## Volume per atom and density for a set of crystals of space group Immm

The values in the table below are the volume per atom and density of 9 crystals of space group Immm, calculated with PBE using the unnamed code. The mean atomic mass is listed only for reference, since it follows from the formula rather than from the calculations.

| crystal | mean atomic mass (u) | volume per atom (Å³) | density (g/cm³) |
|---|---|---|---|
| Mg | 24 | 23.2 | 1.7 |
| Mg2GeN2 | 30 | 11.9 | 4.2 |
| Mg2GeN | 34 | 16.5 | 3.4 |
| Na2GaCl3 | 37 | 25.1 | 2.5 |
| TiSn3O8 | 44 | 12.1 | 6.1 |
| ZnS | 49 | 18.1 | 4.5 |
| Mo2Sn | 104 | 18.0 | 9.6 |
| LaHfO | 111 | 25.4 | 7.3 |
| Bi | 209 | 31.9 | 10.9 |

- The mean atomic mass and the density broadly go together here, so that a higher mean atomic mass usually comes with a higher density.
- Na2GaCl3 and Mg2GeN2 go against the trend. With a mean atomic mass of 37 u, Na2GaCl3 lies above Mg2GeN2 at 30 u, while its density is lower, at 2.5 g/cm³ against 4.2 g/cm³.
- You might expect Na2GaCl3 to be denser than Mg2GeN2, given its heavier atoms. It is less dense because those atoms take up more room, 25.1 Å³ per atom against 11.9 Å³. As density is the mean atomic mass divided by the volume per atom, the volume difference outweighs the mass difference.
- Bi comes out with the highest density in the table (10.9 g/cm³), and Mg with the lowest density (1.7 g/cm³).
- The 3 crystals that contain magnesium have a mean density of 3.1 g/cm³, while the others average 6.8 g/cm³.